## Computed maximum atomic spin moment, formation energy and lattice parameter c for crystals of space group P4_2/n

For this table we took 10 crystals of space group P4_2/n and ran PBE calculations in VASP 6.6.1 to get their maximum atomic spin moment, formation energy and lattice parameter c. Mean atomic mass was taken straight from the formula rather than from the calculations.

```
crystal  max. spin moment of an atom (μB)  formation energy (eV/atom)  mean atomic mass (u)  c (Å)
LaCr4C4                              0.79                       0.011                  43.9   3.77
CaFe4B4                              0.61                      -0.366                  34.1   3.84
YMn4Si4                              0.28                      -0.352                  46.8   4.40
LaMn4C4                              0.23                      -0.029                  45.2   3.63
YFe4B4                               0.22                      -0.489                  39.5   3.82
LaFe4B4                              0.09                      -0.421                  45.1   3.81
LuFe4C4                              0.00                       0.029                  49.6   3.58
LuNi4C4                              0.00                       0.117                  50.9   3.83
LaCo4B4                              0.00                      -0.447                  46.4   3.80
LaNi4B4                              0.00                      -0.383                  46.3   3.69
```

When we lined up maximum atomic spin moment against mean atomic mass, the crystals with a larger maximum atomic spin moment mostly had a lower mean atomic mass, though not in every case. An exception we marked was YMn4Si4. Its maximum atomic spin moment of 0.28 μB was larger than the 0.09 μB of LaFe4B4, but its mean atomic mass of 46.8 u came out higher than the 45.1 u of LaFe4B4.